Below are 12 crystals that contain rubidium. The effective hole mass, formation energy and band gap in the table come from r2SCAN calculations run in VASP 6.6.1.

```
crystal               hole mass (mₑ)  formation energy (eV/atom)  band gap (eV)
Rb2SnAs2 (Ibam)                 1.16                       -0.55            1.2
RbBSe3 (P2_1/c)                 1.20                       -0.67            1.9
RbKTe3 (Cmc2_1)                 0.91                       -0.87            0.8
RbKSe3 (Cmc2_1)                 1.89                       -0.96            1.0
RbGeI3 (R3m)                    0.15                       -1.02            1.0
RbICl2 (R-3m)                   1.35                       -1.30            2.4
RbAgCl2 (P-3m1)                 1.66                       -1.35            3.1
CsRb3Pb4Br12 (Im-3m)            0.17                       -1.54            2.0
Cs3RbPb4Br12 (Im-3m)            0.17                       -1.58            2.0
RbI (rock salt)                 1.22                       -1.85            4.4
RbSn4P3O12 (F-43c)              2.45                       -2.12            4.2
Rb2KAsCl3F3 (Fmm2)              3.71                       -2.16            3.7
```

There is a tendency for the formation energy to be lower where the band gap is larger. RbBSe3 and RbGeI3 go against this: the band gap of RbBSe3 is larger (1.9 eV against 1.0 eV), yet its formation energy is higher (-0.67 eV/atom against -1.02 eV/atom). The formation energy ranges from -2.16 eV/atom for Rb2KAsCl3F3 up to -0.55 eV/atom for Rb2SnAs2.